### Net spin moment per atom and band gap of crystals that contain zinc

For 9 crystals that contain zinc, the net spin moment per atom and band gap were calculated with LAK. The calculations were run in VASP, and the results are collected in the table below. The geometries used here come from an earlier relaxation with r2SCAN. These calculations say nothing about whether every crystal listed can be made. Some of the crystals exist only on paper.

| crystal | net moment per atom (μB) | band gap (eV) |
|---|---|---|
| MgZnCo2F10 (C2) | 0.57 | 1.42 |
| MgZnFe2F10 (C2) | 0.71 | 2.45 |
| V3Zn (Cu3Au type) | 0.46 | 0.00 |
| Sc2Zn4FeGe2 (I4/mmm) | 0.24 | 0.00 |
| Zn5CuO6 (P3m1) | 0.08 | 0.00 |
| MgV2ZnF10 (C2) | 0.29 | 1.20 |
| Zn4CuO5 (I-4m2) | 0.10 | 0.00 |
| ZnCu2O4 (spinel) | 0.57 | 0.57 |
| ZnFe4NiO8 (R3m) | 1.57 | 0.87 |

In general, the net spin moment per atom rises with the band gap, though not in every case. The tendency does not hold for MgZnCo2F10 and ZnFe4NiO8: MgZnCo2F10 has the larger band gap, 1.42 eV against 0.87 eV, but a smaller net spin moment per atom, 0.57 μB against 1.57 μB. The net spin moment per atom ranges from 0.08 μB for Zn5CuO6 to 1.57 μB for ZnFe4NiO8.